Here are 10 films with (10-10) faces, each with its mean nearest-neighbour distance and surface energy. The numbers come from calculations with MEAM, run in LAMMPS 22 Jul 2025.

```
crystal       crystal structure    film  mean nearest-neighbour distance (Å)  surface energy (J/m²)
Ir(10-10)                   hcp   9.4 Å                               2.7081                  2.863
CoPd(10-10)           NiAs type   9.2 Å                               2.5753                  1.873
Co(10-10)                   hcp   6.5 Å                               2.4441                  2.123
Ni2Pd(10-10)          CdI2 type   4.6 Å                               2.4695                  1.705
NiPt(10-10)                R-3m   5.4 Å                               2.5011                  1.866
MgAl(10-10)                R-3m   7.0 Å                               2.8680                  0.661
Ti(10-10)                   hcp  15.1 Å                               2.8626                  2.306
FePd(10-10)                R-3m   4.7 Å                               2.5549                  1.953
NiPd(10-10)                R-3m   4.6 Å                               2.4832                  1.533
CoCu(10-10)           NiAs type   6.5 Å                               2.4694                  1.561
```

At the top of the surface energy scale sits Ir(10-10), with 2.863 J/m². At the bottom sits MgAl(10-10), with 0.661 J/m². Sorting the crystals by mean nearest-neighbour distance does not sort them by surface energy in any recognisable way. The mean nearest-neighbour distance of MgAl(10-10) is 2.8680 Å, and that of Ti(10-10) is 2.8626 Å. These are nearly the same. The surface energy, 0.661 J/m² against 2.306 J/m², is clearly not.